Table of band gap and ionisation energy for films with (100) faces

This table gives the band gap and ionisation energy of 10 films with (100) faces. The values are results of calculations with HSE06@PBE in GPAW 26.7.0. A prior relaxation with r2SCAN provided the crystal structures.

| crystal | crystal structure | film | band gap (eV) | ionisation energy (eV) |
|---|---|---|---|---|
| NaBF4(100) | Cmcm | 3.4 Å | 9.76 | 11.05 |
| GeO2(100) | Pbcn | 6.5 Å | 3.74 | 9.77 |
| CO2(100) | P4_12_12 | 6.0 Å | 6.87 | 9.61 |
| Li2GeO3(100) | Cmc2_1 | 9.7 Å | 5.65 | 7.49 |
| Na3BiO4(100) | I-42m | 13.1 Å | 2.35 | 7.15 |
| ZnO(100) | P4_2/mnm | 8.3 Å | 2.91 | 7.07 |
| LiC(100) | Immm | 7.3 Å | 4.83 | 6.88 |
| GaAlN2(100) | Pca2_1 | 8.2 Å | 3.34 | 6.50 |
| Cs2S3(100) | Cmc2_1 | 7.6 Å | 2.75 | 4.79 |
| NaMgSb(100) | P4/nmm | 11.5 Å | 1.43 | 4.50 |

At the top of the range lies NaBF4(100), with a band gap of 9.76 eV. At the bottom lies NaMgSb(100), with 1.43 eV. The ionisation energy and the band gap tend to rise together. Where the ionisation energy is higher, the band gap is mostly larger too. Compare Na3BiO4(100) and GaAlN2(100). The ionisation energy of Na3BiO4(100) is higher, at 7.15 eV against 6.50 eV. Yet its band gap is smaller: 2.35 eV against 3.34 eV.